Crystals of space group C2/m and their calculated formation energy and mean nearest-neighbour distance

The values in the table come from r2SCAN calculations in VASP 6.6.1 and give the formation energy and mean nearest-neighbour distance of 8 crystals of space group C2/m.

| crystal | formation energy (eV/atom) | mean nearest-neighbour distance (Å) |
|---|---|---|
| Ca2AgO3 | −2.22 | 2.23 |
| V2CdO6 | −2.32 | 1.77 |
| IrRu | −0.04 | 2.67 |
| Sc3Al2N5 | −1.80 | 2.08 |
| Pb4TeSe2S | −0.62 | 3.07 |
| HfTi6N7 | −1.97 | 2.11 |
| Ti5Al3N8 | −1.70 | 2.05 |
| Cd3SnTe2Se2 | −0.47 | 2.89 |

Crystals with a larger mean nearest-neighbour distance tend to have a higher formation energy as well, though the relation is not strict. The tendency does not hold for Ca2AgO3 and Ti5Al3N8. With 2.23 Å against 2.05 Å, Ca2AgO3 has the larger mean nearest-neighbour distance, yet its formation energy is lower: −2.22 eV/atom against −1.70 eV/atom. The formation energy ranges from −2.32 eV/atom for V2CdO6 to −0.04 eV/atom for IrRu.